## Density, formation energy, band gap and volume per atom of crystals of three elements

Calculations with PBEsol+D3(BJ), run in SIESTA, provide the density, formation energy, band gap and volume per atom of the 9 crystals of three elements listed below.

| crystal | density (g/cm³) | formation energy (eV/atom) | band gap (eV) | volume per atom (Å³) |
|---|---|---|---|---|
| LaAgF4 (R-3m) | 5.721 | -3.0856 | 2.372 | 15.61 |
| ZnSiO3 (R-3) | 5.295 | -2.4518 | 4.247 | 8.87 |
| MgSnO3 (R32) | 5.572 | -2.2219 | 2.032 | 11.38 |
| Ga3InO6 (Cm) | 6.128 | -1.8867 | 1.691 | 11.38 |
| Zn5SeS4 (I-4m2) | 4.506 | -0.7652 | 2.135 | 19.68 |
| Zn7Se3S4 (R3m) | 4.898 | -0.7415 | 1.682 | 19.93 |
| Zn3TeS2 (P3m1) | 4.938 | -0.5481 | 0.369 | 21.74 |
| Al3As2P (Imm2) | 3.321 | -0.4227 | 1.319 | 21.82 |
| Ga2InP3 (Imm2) | 4.456 | -0.2742 | 1.434 | 21.56 |

Among the crystals in the table, Ga3InO6 has the highest density, at 6.128 g/cm³, while Al3As2P has the lowest, at 3.321 g/cm³. A higher density is usually accompanied by a lower formation energy in this table. Not every pair follows the trend. Ga3InO6, whose density is higher than that of ZnSiO3 (6.128 g/cm³ versus 5.295 g/cm³), has a formation energy of -1.8867 eV/atom, which is higher than the -2.4518 eV/atom found for ZnSiO3. For the 3 crystals that contain oxygen, the density averages 5.665 g/cm³. The other crystals have a mean value of 4.640 g/cm³.